We look at 15 crystals of two elements in this table. The maximum zone-centre phonon frequency without LO shift, Fermi velocity, minimum optical phonon frequency and density of states near the Fermi level were calculated with PBEsol, using VASP.

| crystal | structure | max. phonon at Γ, no LO shift (cm⁻¹) | mean Fermi velocity (×10⁵ m/s) | min. optical phonon at Γ (cm⁻¹) | DOS within 0.2 eV of the Fermi level (states/eV per atom) |
|---|---|---|---|---|---|
| LiAu2 | CdI2 type | 414 | 11.939 | 37 | 0.25 |
| CdAg3 | Cu3Au type | 163 | 12.789 | 107 | 0.27 |
| WGe2 | I4/mmm | 269 | 4.670 | 171 | 0.28 |
| Al2Ir | I4/mmm | 449 | 5.348 | 207 | 0.34 |
| PdSn | NiAs type | 221 | 8.106 | 111 | 0.47 |
| TaGa2 | P6/mmm | 212 | 4.581 | 84 | 0.49 |
| NbAu2 | I4/mmm | 197 | 3.441 | 134 | 0.73 |
| NiW | Pmma | 252 | 3.921 | 57 | 0.75 |
| W2Mo | Immm | 233 | 6.299 | -46 | 0.81 |
| Hf2Co | antifluorite | 210 | 3.431 | 159 | 0.87 |
| CoCu | Pmmn | 277 | 3.090 | 136 | 0.88 |
| TiBi | NiAs type | 227 | 2.210 | 102 | 0.94 |
| Co3Cu | P4/mmm | 269 | 2.827 | 147 | 1.11 |
| CsS2 | I4/mmm | 595 | 2.243 | 101 | 1.29 |
| PdPt3 | I4/mmm | 208 | 3.268 | 114 | 1.82 |

CdAg3 has the highest Fermi velocity in the table, at 12.789 ×10⁵ m/s. TiBi has the lowest Fermi velocity, at 2.210 ×10⁵ m/s. The Fermi velocity and the density of states near the Fermi level mostly move in opposite directions here. Where the Fermi velocity is higher, the density of states near the Fermi level is usually lower. Compare W2Mo with TaGa2. The Fermi velocity is 6.299 ×10⁵ m/s for W2Mo and 4.581 ×10⁵ m/s for TaGa2. By the tendency, you would expect the opposite of what we find: the density of states near the Fermi level of W2Mo is higher, 0.81 states/eV per atom against 0.49 states/eV per atom. Look at the table of phonon frequencies. A negative value there stands for an imaginary frequency. An imaginary frequency means the structure is not stable in this form.